# Crystals that contain antimony: maximum zone-centre phonon frequency without LO shift and formation energy

The table below lists the maximum zone-centre phonon frequency without LO shift and formation energy of 7 crystals that contain antimony, as calculated with PBE in the unnamed plane-wave code. Calculations of this kind leave open whether every one of these crystals can be made, and some of them exist only on paper.

| crystal | structure | max. phonon at Γ, no LO shift (cm⁻¹) | formation energy (eV/atom) |
|---|---|---|---|
| Cd2Sb2O7 | C2/m | 791.2 | −1.179 |
| La2BeSb2S | P-6m2 | 735.9 | −0.652 |
| HfTiSbP | P6_3mc | 382.1 | −0.956 |
| Ga3Sb2P | Imm2 | 330.2 | −0.214 |
| GaBSb2 | C2/m | 265.0 | 0.503 |
| GaInSbAs3 | P3m1 | 221.1 | −0.017 |
| NiSb3 | Im-3 | 212.9 | −0.136 |

The maximum zone-centre phonon frequency without LO shift ranges from 212.9 cm⁻¹ for NiSb3 to 791.2 cm⁻¹ for Cd2Sb2O7. A higher formation energy is generally accompanied by a lower maximum zone-centre phonon frequency without LO shift in this table. One exception is GaBSb2. Its formation energy of 0.503 eV/atom exceeds the −0.136 eV/atom of NiSb3, while its maximum zone-centre phonon frequency without LO shift, at 265.0 cm⁻¹, is higher than that of NiSb3, at 212.9 cm⁻¹. The 3 crystals that contain gallium have a mean maximum zone-centre phonon frequency without LO shift of 272.1 cm⁻¹, the others one of 530.5 cm⁻¹.